## Computed defect formation energy, maximum gap near the Fermi level and maximum shift of a host atom of point defects in crystals that contain antimony

This table gives computed defect formation energy, maximum gap near the Fermi level and maximum shift of a host atom for 11 point defects in crystals that contain antimony. The calculations used PBEsol as implemented in the unnamed plane-wave code.

```
crystal      crystal structure                                                                                defect  defect formation energy (eV)  max. gap near the Fermi level (eV)  max. shift of a host atom (Å)
ZrHf2Ni4Sb4              I-42m                                                     Sb interstitial, cell of 34 atoms                          1.58                                 0.5                          0.218
Al5SbAs3P                  R3m                                     Sb-on-Al antisite (site 5 of 5), cell of 70 atoms                          2.36                                 0.3                          0.323
Hf2InPt2Sb               I-42d                                                          In vacancy, cell of 23 atoms                          3.86                                 0.5                          0.084
Ag10SbPS8                   Cm                                            Ag vacancy (site 3 of 6), cell of 39 atoms                          0.23                                 0.8                          0.803
AlGa2SbP2                 Imm2  Ga vacancy (next to 4 P), −2.25% biaxial strain in the (001) plane, cell of 29 atoms                          3.10                                 0.7                          0.237
SrZnSbF                 P4/nmm                                                      O interstitial, cell of 33 atoms                         −1.99                                 0.6                          0.474
Al2Ga3Sb4As               Imm2                           Ga-on-Al antisite (next to 2 As and 2 Sb), cell of 50 atoms                          0.12                                 0.3                          0.012
Bi3SbTe6                     –                                     Te vacancy (site 5 of 6), sheet, cell of 19 atoms                          1.29                                 0.4                          0.208
InSbSe3                      –                                                   In vacancy, sheet, cell of 34 atoms                          3.62                                 0.7                          0.511
AlGaInSb3                   Cm                                                     Cu interstitial, cell of 37 atoms                          1.47                                 0.2                          0.181
YPtSb             half-Heusler                                                    Sb-on-Y antisite, cell of 24 atoms                          3.30                                 0.3                          0.043
```

The maximum gap near the Fermi level spans from 0.2 eV for the Cu interstitial in AlGaInSb3 to 0.8 eV for the Ag vacancy in Ag10SbPS8. In most cases, the crystals with a larger maximum shift of a host atom also have a larger maximum gap near the Fermi level.

An exception appears for the Sb-on-Al antisite in Al5SbAs3P and the In vacancy in Hf2InPt2Sb. Their maximum shifts of a host atom are 0.323 Å and 0.084 Å, so the maximum shift of a host atom of the Sb-on-Al antisite in Al5SbAs3P is larger. Their maximum gaps near the Fermi level are 0.3 eV and 0.5 eV, so the maximum gap near the Fermi level of the Sb-on-Al antisite in Al5SbAs3P is smaller. The Cu interstitial in AlGaInSb3 and the Ga-on-Al antisite in Al2Ga3Sb4As form one more exception. The larger maximum shift of a host atom belongs to the Cu interstitial in AlGaInSb3 (0.181 Å, compared with 0.012 Å for the Ga-on-Al antisite in Al2Ga3Sb4As). The maximum gap near the Fermi level of the Cu interstitial in AlGaInSb3, at 0.2 eV, is smaller than the 0.3 eV found for the Ga-on-Al antisite in Al2Ga3Sb4As.

The defects are neutral. Their energies refer to atoms exchanged with the pure elements.